### Volume per atom and density of crystals of space group P2

Calculations with SevenNet-l3i5 in SevenNet gave volume per atom and density for 9 crystals of space group P2, as tabulated below. The mean atomic mass needs no calculation. It is fixed by the formula.

```
crystal,volume per atom (Å³),density (g/cm³),mean atomic mass (u)
NbVWSi6,13.779,6.64,55.13
Hf2GeSnO8,11.638,8.04,56.36
Co2WTeO8,11.458,6.73,46.44
Cu5Au5Sn2,16.499,12.92,128.33
LuScTa2O8,12.335,7.96,59.15
ZrHf2TiO8,13.726,6.29,52.01
BaCaAl7Ga,22.523,3.21,43.60
Sc2TaNbO8,12.039,5.65,40.98
ZrHfCoNi3Si4,13.673,7.49,61.71
```

In most pairs of crystals, the one with the higher density also has the higher mean atomic mass. Compare Hf2GeSnO8 and ZrHfCoNi3Si4: Hf2GeSnO8 has the higher density (8.04 g/cm³, 7.49 g/cm³), yet its mean atomic mass of 56.36 u is lower than that of ZrHfCoNi3Si4, 61.71 u. ZrHfCoNi3Si4 has the heavier atoms, yet it is less dense than Hf2GeSnO8. The reason is the volume per atom: 13.673 Å³ for ZrHfCoNi3Si4 against 11.638 Å³ for Hf2GeSnO8. At the top of the density range is Cu5Au5Sn2 with 12.92 g/cm³. At the bottom is BaCaAl7Ga with 3.21 g/cm³.